### Fermi velocity and formation energy, computed for crystals that contain rhenium

This table lists Fermi velocity and formation energy for 10 crystals that contain rhenium, all calculated with r2SCAN in GPAW.

```
crystal  structure  mean Fermi velocity (×10⁵ m/s)  formation energy (eV/atom)
IrRe3       I4/mmm                             6.0                      -0.089
ReMo3       P4/mmm                             5.5                       0.024
Co2ReGe    Heusler                             5.1                       0.230
NbRe          Cmmm                             7.4                      -0.199
ReW3          Immm                             6.5                       0.032
AlAgRe2     P4/mmm                             4.2                       0.547
HfNbRe2       C2/m                             6.3                      -0.155
AgRe     CsCl type                             5.1                       1.301
ZrNbRe2       C2/m                             6.3                      -0.124
InAgRe2     P4/mmm                             4.2                       0.868
```

Fermi velocity and formation energy mostly pull in opposite directions in this table. One exception is ReW3 against IrRe3: ReW3 has the higher Fermi velocity (6.5 ×10⁵ m/s versus 6.0 ×10⁵ m/s), but its formation energy is higher, 0.032 eV/atom versus -0.089 eV/atom. Averaged over the 3 crystals that contain silver, formation energy comes to 0.905 eV/atom. For all the others it's -0.040 eV/atom. Of all the crystals listed, AgRe comes out with the highest formation energy, 1.301 eV/atom, while NbRe has the lowest, -0.199 eV/atom.